## Calculated maximum atomic spin moment and degree of spin polarisation near the Fermi level of crystals of space group P4/mmm

Using Quantum ESPRESSO 7.5, I obtained the maximum atomic spin moment and degree of spin polarisation near the Fermi level of 9 crystals of space group P4/mmm at the LDA level. These calculated values are listed in the table. The structures used here had been relaxed with PBE in advance. Unlike the other columns, the mean atomic mass is not a result of the calculations but is fixed by the formula.

| crystal | max. spin moment of an atom (μB) | degree of spin polarisation (%) | mean atomic mass (u) |
|---|---|---|---|
| Mn6Hg2CN | 2.631 | 13.1 | 75.7 |
| Sr2FePtO6 | 2.844 | 16.2 | 52.2 |
| Fe3Pt2 | 2.929 | 20.2 | 111.5 |
| Mn2PdPt | 3.865 | 41.1 | 102.8 |
| Mn2CoPd | 3.366 | 44.2 | 68.8 |
| NbFePb2O6 | 3.150 | 44.2 | 65.9 |
| Ba2NbFeO6 | 3.277 | 47.8 | 51.9 |
| CoPt | 1.927 | 65.1 | 127.0 |
| Ba2HfCrO6 | 1.617 | 99.7 | 60.1 |

The maximum atomic spin moment ranges from 1.617 μB for Ba2HfCrO6 to 3.865 μB for Mn2PdPt. In this table I find no clear relation between the degree of spin polarisation near the Fermi level and the maximum atomic spin moment. Of the crystals in the table, 3 contain manganese. Their maximum atomic spin moment averages 3.287 μB, against 2.624 μB for all others.

I note that such calculations cannot tell whether each of these crystals can actually be made, and some exist only as hypothetical structures.